Each of the 9 crystals of space group P4_2/mnm in the table has been treated with vdW-DF-cx in SIESTA, and the volume per atom and band gap given there are the results of these calculations.

```
crystal  volume per atom (Å³)  band gap (eV)
SiO2                     7.98          5.029
CrO2                     9.36          0.000
GeO2                     9.77          0.831
TiO2                    10.40          1.812
HfO2                    12.54          3.837
ZnO                     12.62          0.962
Ga3Ru                   17.80          0.357
Ga3Os                   18.11          0.660
N                       21.20          6.553
```

The volume per atom gives little indication of the band gap here.